UPET 0.3.1 was used with PET-OMAD-S to calculate mean nearest-neighbour distance and surface energy. The calculations cover 8 films that contain palladium. The table below gives the results.

<table>
<tr><th>crystal</th><th>crystal structure</th><th>film</th><th>mean nearest-neighbour distance (Å)</th><th>surface energy (J/m²)</th></tr>
<tr><td>PdSi(100)</td><td>Pnma</td><td>11.1 Å</td><td>2.409</td><td>1.7</td></tr>
<tr><td>PdBi2(010)</td><td>C2/m</td><td>8.7 Å</td><td>2.755</td><td>0.7</td></tr>
<tr><td>AuPd(11-20)</td><td>R-3m</td><td>7.0 Å</td><td>2.716</td><td>1.6</td></tr>
<tr><td>LaPd2Sb2(100)</td><td>P4/nmm</td><td>9.3 Å</td><td>2.730</td><td>0.7</td></tr>
<tr><td>PdSe2(001)</td><td>Pa-3</td><td>12.5 Å</td><td>2.456</td><td>0.3</td></tr>
<tr><td>PdPt(100)</td><td>C2/m</td><td>18.2 Å</td><td>2.726</td><td>1.6</td></tr>
<tr><td>PdSbS(001)</td><td>P2_13</td><td>12.5 Å</td><td>2.475</td><td>0.5</td></tr>
<tr><td>PdS(11-20)</td><td>NiAs type</td><td>5.4 Å</td><td>2.382</td><td>0.6</td></tr>
</table>

In this table, the surface energy and the mean nearest-neighbour distance show no clear relation. Of all crystals in the table, PdSi(100) has the highest surface energy, with 1.7 J/m². PdSe2(001) has the lowest, with 0.3 J/m².